**Crystals of two elements: shear modulus and bulk modulus**

Using SIESTA at the PBEsol level, the shear modulus and bulk modulus were obtained for 8 crystals of two elements. They are listed below. The mean atomic mass is not a calculated result. It follows from the formula.

```
crystal    structure  shear modulus (GPa)  bulk modulus (GPa)  mean atomic mass (u)
HgSe        wurtzite                 11.0                  56                 139.8
LaAs        P6_3/mmc                 12.0                  58                 106.9
TiSi       NiAs type                 26.6                  71                  38.0
ZnO      zinc blende                 19.1                 142                  40.7
ScN         P6_3/mmc                 70.3                 170                  29.5
CoGe           P2_13                 91.6                 191                  65.8
CdPt3     Cu3Au type                 57.2                 219                 174.4
TiOs       CsCl type                144.0                 267                 119.0
```

The extremes of shear modulus are TiOs with 144.0 GPa and HgSe with 11.0 GPa. The bulk modulus and the shear modulus tend to rise together. ZnO and TiSi go against this: ZnO has the higher bulk modulus (142 GPa against 71 GPa), yet its shear modulus is lower (19.1 GPa against 26.6 GPa).